# Computed maximum gap near the Fermi level and maximum atomic spin moment for a set of point defects in crystals that contain oxygen

This entry collects the maximum gap near the Fermi level and maximum atomic spin moment of 8 point defects in crystals that contain oxygen. The values are results of PBE+U calculations performed with SIESTA. These calculations start from structures that had been relaxed with r2SCAN.

\begin{tabular}{lrrrr}
\hline
crystal & crystal structure & defect & max. gap near the Fermi level (eV) & max. spin moment of an atom (μB) \\
\hline
Zr2HfTiO8 & I-42m & Zr vacancy, cell of 23 atoms & 3.00 & 0.70 \\
ZrHfTi2O8 & Cm & Al-doped, cell of 36 atoms & 2.92 & 0.23 \\
TiO2 & Pbcn & Cl-doped, cell of 24 atoms & 2.11 & 0.56 \\
HfVO4 & Pmn2\_1 & Bi-doped, cell of 24 atoms & 1.22 & 1.07 \\
AlCuO2 & R-3m & Mn-doped, cell of 28 atoms & 1.10 & 4.20 \\
LiVMnO4 & Cmcm & 12.5\% N & 1.03 & 4.29 \\
MnAgPO4 & P-1 & Sn-doped, cell of 28 atoms & 0.73 & 4.67 \\
ZrCrO3 & Pnma & 8.33\% N & 0.71 & 3.62 \\
\hline
\end{tabular}

Crystals with a larger maximum atomic spin moment tend, on the whole, to have a smaller maximum gap near the Fermi level. The tendency does not hold for LiVMnO4 with 12.5% N and ZrCrO3 with 8.33% N. With a maximum atomic spin moment of 4.29 μB, LiVMnO4 with 12.5% N lies above ZrCrO3 with 8.33% N at 3.62 μB, yet the maximum gap near the Fermi level of LiVMnO4 with 12.5% N is larger, with 1.03 eV against 0.71 eV. Of the crystals listed, 3 contain titanium. Their mean maximum gap near the Fermi level is 2.68 eV, compared with 0.96 eV for the others. The largest maximum gap near the Fermi level in the table belongs to the Zr vacancy in Zr2HfTiO8 (3.00 eV). The smallest is that of ZrCrO3 with 8.33% N (0.71 eV).